## A table of crystals of space group Cmmm with their volume per atom, density of states near the Fermi level and density

In this exercise we examine 6 crystals of space group Cmmm. The table reports their volume per atom, density of states near the Fermi level and density, each calculated with optB86b-vdW as implemented in VASP.

| crystal | volume per atom (Å³) | DOS within 0.2 eV of the Fermi level (states/eV per atom) | density (g/cm³) |
|---|---|---|---|
| LiY2MgNi | 22.78 | 0.7 | 3.904 |
| HfTiGe2 | 17.45 | 0.5 | 8.841 |
| HfTiSi2 | 15.99 | 0.5 | 7.335 |
| TiSi | 14.43 | 0.6 | 4.370 |
| WSO | 14.36 | 0.4 | 8.936 |
| HfTiC2 | 11.84 | 0.3 | 8.780 |

Of the crystals in the table, WSO has the highest density, at 8.936 g/cm³, and LiY2MgNi the lowest, at 3.904 g/cm³. A general tendency may be observed here: the higher the density, the lower, as a rule, the density of states near the Fermi level. One exception is HfTiGe2. Its density of 8.841 g/cm³ exceeds the 8.780 g/cm³ of HfTiC2, while its density of states near the Fermi level, at 0.5 states/eV per atom, is higher than that of HfTiC2, at 0.3 states/eV per atom. If we separate the 3 crystals that contain hafnium from the rest, we find a mean density of 8.319 g/cm³ for them and of 5.737 g/cm³ for the others.